Density and volume per atom of elemental crystals

The density and volume per atom of 8 elemental crystals are shown below. They were computed with the unnamed plane-wave code at the PBE+SOC level.

```
crystal	structure	density (g/cm³)	volume per atom (Å³)
Mg	bcc	1.8	23
As	diamond	4.4	28
Ga	fcc	6.1	19
Sb	R-3m	6.3	32
In	hcp	6.9	28
Sn	I4_1/amd	6.9	28
Bi	hcp	10.6	33
Ir	fcc	22.0	15
```

The lowest density is found for Mg, with 1.8 g/cm³. The highest is found for Ir, with 22.0 g/cm³. No clear link between the volume per atom and the density appears in these data. To obtain the density, divide the mean atomic mass by the volume per atom. For mass in u and volume in Å³, a factor of 1.6605 converts the result to g/cm³.